## Table of minimum direct gaps for crystals with the rock-salt structure

This table gives calculated values of the minimum direct gaps for 11 crystals with the rock-salt structure, obtained with HSE06 in VASP. The crystal structures were relaxed beforehand with PBEsol. The mean atomic mass is obtained from the formula alone and is not an outcome of the calculations.

| crystal | mean atomic mass (u) | minimum direct gap (eV) |
|---|---|---|
| NaI | 74.95 | 4.8 |
| YbTe | 150.32 | 3.1 |
| CsI | 129.91 | 5.0 |
| MgTe | 75.95 | 3.1 |
| MgO | 20.15 | 6.4 |
| BN | 12.41 | 7.3 |
| SrO | 51.81 | 4.9 |
| AlN | 20.49 | 7.2 |
| YbSe | 126.01 | 3.6 |
| LiF | 12.97 | 11.6 |
| ZnO | 40.69 | 3.9 |

In most of the table, where the minimum direct gap is larger, the mean atomic mass is lower. CsI and ZnO run against this tendency. Although the minimum direct gap of CsI is larger, 5.0 eV as against 3.9 eV, its mean atomic mass (129.91 u) is higher than that of ZnO (40.69 u).